Computed formation energy and lattice parameter c of crystals of space group R-3c

The table lists formation energy and lattice parameter c for 6 crystals of space group R-3c. I calculated all values with SCAN in VASP 6.6.1.

```
crystal  formation energy (eV/atom)    c (Å)
ZrHgS3                        -1.05  17.8326
ZrCdS3                        -1.28  17.5206
LuScO3                        -3.64  14.4704
LaLuO3                        -3.83  14.3902
LuYO3                         -3.75  14.2154
YAlO3                         -3.73  12.6091
```

The formation energy is highest for ZrHgS3, with -1.05 eV/atom, and lowest for LaLuO3, with -3.83 eV/atom. Crystals with a higher formation energy mostly have a larger lattice parameter c too. One exception: YAlO3 has a higher formation energy than LaLuO3, -3.73 eV/atom against -3.83 eV/atom, but its lattice parameter c is smaller, 12.6091 Å against 14.3902 Å. I split the table: 3 crystals contain lutetium, with a mean formation energy of -3.74 eV/atom. The rest have a mean of -2.02 eV/atom.